# Crystals of space group C2/m: calculated transverse speed of sound, density and mean nearest-neighbour distance

The table below lists the transverse speed of sound, density and mean nearest-neighbour distance of 9 crystals of space group C2/m, which I calculated with LDA in the unnamed plane-wave code.

\begin{tabular}{lrrr}
\hline
crystal & transverse speed of sound (km/s) & density (g/cm³) & mean nearest-neighbour distance (Å) \\
\hline
Cu3Au4PdSn4 & 1.686 & 12.4 & 2.66 \\
HfSnPb2O6 & 2.757 & 10.1 & 2.15 \\
HfCd2SnO6 & 2.647 & 8.5 & 2.06 \\
TiTaAl2 & 3.121 & 7.5 & 2.77 \\
LaScO3 & 2.823 & 5.6 & 2.09 \\
GeSnSeS3 & 2.473 & 4.8 & 2.46 \\
LiCrO2 & 4.358 & 4.7 & 1.97 \\
NaCrO2 & 4.347 & 4.7 & 2.05 \\
V2Mn2O7 & 3.346 & 4.2 & 1.79 \\
\hline
\end{tabular}

In terms of transverse speed of sound, LiCrO2 was at the top with 4.358 km/s and Cu3Au4PdSn4 at the bottom with 1.686 km/s. The transverse speed of sound and the density tended to move in opposite directions: where the transverse speed of sound was higher, the density was mostly lower.

One exception was HfSnPb2O6: its transverse speed of sound was higher than that of GeSnSeS3 (2.757 km/s against 2.473 km/s), yet its density was higher (10.1 g/cm³ against 4.8 g/cm³). Taking only the 4 crystals that contain tin, I got a mean transverse speed of sound of 2.391 km/s. The others gave a mean of 3.599 km/s.